## The shear modulus, transverse speed of sound and density of crystals that contain tellurium

The table below lists the shear modulus, transverse speed of sound and density of 7 crystals that contain tellurium, all calculated with r2SCAN in VASP.

```
crystal,shear modulus (GPa),transverse speed of sound (km/s),density (g/cm³)
GaBiTeO6 (P312),68.52,3.08,7.2
CdTe (P6_222),18.14,1.69,6.3
Pb4TeSe2S (Pmmm),28.75,1.90,8.0
Ga2Cu2TeS3 (C2),35.42,2.68,4.9
Cd2TeSe (R3m),14.67,1.62,5.6
Ag2Te (I4/mmm),2.00,0.51,7.6
Cd4TeS3 (P3m1),16.03,1.78,5.0
```

One trend stands out: when the transverse speed of sound is higher, the shear modulus is in most cases higher too. Exceptions do occur, such as Cd4TeS3 compared with CdTe. With 1.78 km/s against 1.69 km/s, Cd4TeS3 has the higher transverse speed of sound, but its shear modulus (16.03 GPa) is lower than that of CdTe (18.14 GPa). Looking down the column, GaBiTeO6 has the highest transverse speed of sound in the table (3.08 km/s), while Ag2Te has the lowest (0.51 km/s).